# Computed values of ionisation energy and band gap for films that contain germanium

For 12 films that contain germanium, the ionisation energy and band gap were calculated with r2SCAN using the unnamed code. The results are collected in the following table. The geometries were not relaxed in these calculations but taken from an earlier relaxation with PBEsol.

| crystal | crystal structure | film | ionisation energy (eV) | band gap (eV) |
|---|---|---|---|---|
| GeTe2O6(010) | P2_1/c | 10.3 Å | 7.12 | 3.0 |
| Si2GeC(11-20) | R3m | 3.4 Å | 5.02 | 0.8 |
| GeTe(001) | P4/nmm | 17.7 Å | 4.58 | 0.5 |
| ZnBeGeSnP4(100) | I-4 | 8.1 Å | 5.15 | 0.9 |
| SiGe2Sn(11-20) | P3m1 | 4.1 Å, H-capped | 5.60 | 2.9 |
| SiGe2C(11-20) | P3m1 | 3.5 Å | 4.97 | 0.6 |
| Ge3Sn(11-20) | P3m1 | 6.2 Å, H-capped | 5.12 | 2.0 |
| SiGeSn(11-20) | P3m1 | 4.2 Å, H-capped | 5.11 | 2.2 |
| SiGeSn2(11-20) | R3m | 4.2 Å, H-capped | 5.14 | 1.9 |
| GeSn(11-20) | P3m1 | 4.3 Å, H-capped | 5.08 | 1.8 |
| ZnGeO3(11-20) | R-3 | 10.0 Å | 7.62 | 2.4 |
| Ge4Sn2Te3Se3(010) | Cm | 18.8 Å | 4.50 | 0.4 |

A larger band gap generally goes together with a higher ionisation energy in this table. The tendency does not hold for SiGeSn(11-20) and ZnBeGeSnP4(100). Although the band gap of SiGeSn(11-20) is larger (2.2 eV, compared with 0.9 eV), its ionisation energy of 5.11 eV is lower than the 5.15 eV of ZnBeGeSnP4(100). ZnGeO3(11-20) shows the highest ionisation energy, 7.62 eV, whereas Ge4Sn2Te3Se3(010) shows the lowest, 4.50 eV.